# Computed formation energy, volume per atom and maximum atomic spin moment for crystals of space group I4/mmm that contain oxygen

For 11 crystals of space group I4/mmm that contain oxygen, the table gives the formation energy, volume per atom and maximum atomic spin moment obtained from PBE+U calculations in VASP. From the formula alone follows the mean atomic mass, which is therefore not a calculated quantity.

```
crystal       formation energy (eV/atom)  volume per atom (Å³)  max. spin moment of an atom (μB)  mean atomic mass (u)
Sr2VPO6                           −2.850                 11.04                              1.86                  35.3
Sr2Tl2FeO6                        −1.939                 15.13                              4.11                  66.9
Sr2CaCr2O6                        −2.790                 13.61                              2.89                  37.8
Na2Gd2Ti3O10                      −3.337                 12.38                              6.84                  39.1
SrLa2Cr2O7                        −3.170                 13.19                              2.85                  48.5
Mn2Pb3O7                          −1.589                 13.15                              3.44                  70.3
SrLa2Ni2O7                        −2.589                 12.78                              1.44                  49.6
Ba3Cr2O5F2                        −3.036                 15.07                              2.86                  52.8
Sr4V2FeO10                        −2.789                 12.78                              4.24                  39.3
Sr5Mn2InO10                       −2.622                 14.34                              3.53                  45.7
Ba3Ni2O5F2                        −2.476                 15.06                              1.56                  53.9
```

The largest maximum atomic spin moment in the table belongs to Na2Gd2Ti3O10 (6.84 μB), the smallest to SrLa2Ni2O7 (1.44 μB). The maximum atomic spin moment gives no clear indication of the mean atomic mass here. With a maximum atomic spin moment of 2.89 μB for Sr2CaCr2O6 and 2.86 μB for Ba3Cr2O5F2, the two are almost alike in this respect, while their mean atomic masses of 37.8 u and 52.8 u differ clearly.